The table collects PBEsol results from VASP for the electron affinity, ionisation energy, surface energy and minimum direct gap of 12 films with (10-10) faces that contain tellurium.

| crystal | crystal structure | film | electron affinity (eV) | ionisation energy (eV) | surface energy (J/m²) | minimum direct gap (eV) |
|---|---|---|---|---|---|---|
| MgTe(10-10) | wurtzite | 11.9 Å | 3.45 | 5.884 | 0.33 | 2.4 |
| Mg3Zn2CdTe6(10-10) | P31m | 6.7 Å | 3.39 | 5.667 | 0.32 | 2.4 |
| WTeO6(10-10) | R-3 | 5.9 Å | 6.63 | 8.558 | 0.88 | 2.0 |
| CdTe(10-10) | wurtzite | 4.0 Å | 3.58 | 5.345 | 0.22 | 1.8 |
| MgZnCdTe3(10-10) | P6_3mc | 7.7 Å | 3.70 | 5.362 | 0.26 | 1.7 |
| ZnBe3Cd2Te3Se3(10-10) | P31m | 18.3 Å | 3.81 | 5.336 | 0.34 | 1.5 |
| NaLaTe2(10-10) | R-3m | 6.6 Å | 3.09 | 4.343 | 0.58 | 1.2 |
| LiSbTe2(10-10) | P-3m1 | 14.8 Å | 4.17 | 4.963 | 0.34 | 1.0 |
| Mg6Te5Se(10-10) | P-3m1 | 7.1 Å | 3.29 | 4.222 | 0.67 | 0.9 |
| SbTe(10-10) | P-3m1 | 5.0 Å | 4.34 | 4.599 | 0.35 | 0.5 |
| ZnTe(10-10) | P6_3mc | 12.4 Å | 3.93 | 4.412 | 0.55 | 0.5 |
| HgTe(10-10) | wurtzite | 16.0 Å | 4.66 | 4.841 | 0.15 | 0.2 |

The ionisation energy and the minimum direct gap follow a common tendency, with a higher ionisation energy generally going with a larger minimum direct gap. HgTe(10-10) departs from this trend: its ionisation energy is higher than that of NaLaTe2(10-10) (4.841 eV against 4.343 eV), yet its minimum direct gap is smaller (0.2 eV against 1.2 eV). For the 4 crystals that contain cadmium, we find a mean minimum direct gap of 1.9 eV. The remaining crystals average 1.1 eV.